### Table of bulk modulus and minimum direct gap: crystals that contain hafnium

Using GPAW 26.7.0, the bulk modulus and minimum direct gap of 8 crystals that contain hafnium were calculated with PBE+D3(BJ). The results are set out in the table below. The column for mean atomic mass is included for comparison. It is fixed by the formula rather than obtained from the calculations.

| crystal | bulk modulus (GPa) | mean atomic mass (u) | minimum direct gap (eV) |
|---|---|---|---|
| HfS2 (I-42d) | 17.3 | 80.87 | 2.27 |
| HfPtSe3S (Cm) | 43.6 | 107.09 | 0.96 |
| HfS2 (Pa-3) | 113.6 | 80.87 | 0.66 |
| HfPtSe2S2 (Pm) | 41.8 | 99.27 | 0.72 |
| HfSe2 (CdI2 type) | 36.8 | 112.14 | 1.37 |
| Hf3Se5S (P3m1) | 38.3 | 106.93 | 1.19 |
| HfSnSe4 (P-3m1) | 35.4 | 102.18 | 0.96 |
| HfS2 (CdI2 type) | 40.2 | 80.87 | 1.79 |

Looking down the column for bulk modulus, we find the highest value for HfS2 (Pa-3) (113.6 GPa) and the lowest for HfS2 (I-42d) (17.3 GPa). Crystals with a larger minimum direct gap mostly have a lower bulk modulus. The tendency has exceptions. One is HfS2 (CdI2 type), which has a larger minimum direct gap than HfSnSe4 (1.79 eV against 0.96 eV) but a bulk modulus of 40.2 GPa, higher than the 35.4 GPa of HfSnSe4.